Computed maximum atomic spin moment, work function and density of states near the Fermi level for films with (100) faces that contain nickel

The 18 films with (100) faces that contain nickel in the table were treated with r2SCAN in the unnamed code, and their maximum atomic spin moment, work function and density of states near the Fermi level are given as calculated. The crystal structures had been relaxed beforehand with PBEsol.

```
crystal            crystal structure                     film  max. spin moment of an atom (μB)  work function (eV)  DOS within 0.2 eV of the Fermi level (states/eV per atom)
Ni5Pd(100)                      C2/m                    3.8 Å                              0.93                4.22                                                       1.04
Ni3PdPt2(100)                      –   8 Å, Pt at the surface                              0.95                5.37                                                       1.09
CoNiCu(100)                     I4mm                    3.7 Å                              2.04                4.27                                                       0.99
Co2Ni3Pd(100)                      –   8 Å, Co at the surface                              2.12                4.36                                                       1.04
FeCo2Ni2(100)                   C2/m                   14.2 Å                              2.95                4.58                                                       0.91
Fe3Co4Ni6Cu2(100)                  –  11 Å, Cu at the surface                              2.98                4.76                                                       0.81
Fe2Co4Ni(100)                      –  10 Å, Co at the surface                              3.00                4.60                                                       0.79
Fe2Co3NiIr(100)                    –  10 Å, Ir at the surface                              3.01                5.21                                                       0.81
Fe4Ni(100)                         –  12 Å, Fe at the surface                              3.01                3.96                                                       0.60
Fe2Ni(100)                      C2/m                    6.1 Å                              3.04                4.94                                                       0.77
Fe3Co4Ni6Pt2(100)                  –  11 Å, Pt at the surface                              3.05                5.21                                                       0.92
FeCoNi(100)                     I4mm                    6.1 Å                              3.07                4.27                                                       0.76
FeNi(100)                         C2                    4.0 Å                              3.11                4.98                                                       0.68
FeNi3(100)                    I4/mmm                    7.0 Å                              3.22                4.70                                                       0.85
MnFe2Co3Ni(100)                    –  10 Å, Mn at the surface                              3.77                4.19                                                       0.74
Mn2Fe3Co4Ni6(100)                  –  11 Å, Mn at the surface                              3.82                4.21                                                       0.72
Mn2Ni3Pd(100)                      –   8 Å, Mn at the surface                              3.91                3.62                                                       0.69
MnGaNi2(100)                  I4/mmm                    7.5 Å                              4.04                4.46                                                       0.56
```

The lowest density of states near the Fermi level, 0.56 states/eV per atom, belongs to MnGaNi2(100), and the highest, 1.09 states/eV per atom, to Ni3PdPt2(100). The maximum atomic spin moment broadly decreases as the density of states near the Fermi level increases across the table.

Compared with Fe4Ni(100), FeNi3(100) has a higher density of states near the Fermi level (0.85 states/eV per atom against 0.60 states/eV per atom) but a larger maximum atomic spin moment (3.22 μB against 3.01 μB), contrary to the trend. Of the crystals listed, 4 contain palladium. Their density of states near the Fermi level averages 0.97 states/eV per atom, that of the others 0.78 states/eV per atom.